This table contains calculated minimum direct gaps for 6 crystals of space group F-43m. Method: MS2. Program: VASP. Structures: relaxed with PBEsol prior to the calculations reported here. Mean atomic mass: obtained from the formula, not computed.

```json
[
  {"crystal": "ZnIn4CdO8", "mean atomic mass (u)": 54.6, "minimum direct gap (eV)": 1.35},
  {"crystal": "ZnGa4CdO8", "mean atomic mass (u)": 41.8, "minimum direct gap (eV)": 2.17},
  {"crystal": "BaLaPbPO6", "mean atomic mass (u)": 61.0, "minimum direct gap (eV)": 3.03},
  {"crystal": "MgZnGa4O8", "mean atomic mass (u)": 35.5, "minimum direct gap (eV)": 3.12},
  {"crystal": "MgSc4ZnO8", "mean atomic mass (u)": 28.4, "minimum direct gap (eV)": 4.01},
  {"crystal": "MgZnAl4O8", "mean atomic mass (u)": 23.3, "minimum direct gap (eV)": 4.75}
]
```

The table shows a tendency for the minimum direct gap to be smaller in crystals whose mean atomic mass is higher. An exception is BaLaPbPO6: its mean atomic mass is higher than that of ZnIn4CdO8 (61.0 u against 54.6 u), but its minimum direct gap is larger (3.03 eV against 1.35 eV). Splitting the table into the 3 crystals that contain magnesium and the rest gives a mean minimum direct gap of 3.96 eV for the first group and 2.18 eV for the second. Of all entries, MgZnAl4O8 has the largest minimum direct gap, 4.75 eV, and ZnIn4CdO8 the smallest minimum direct gap, 1.35 eV.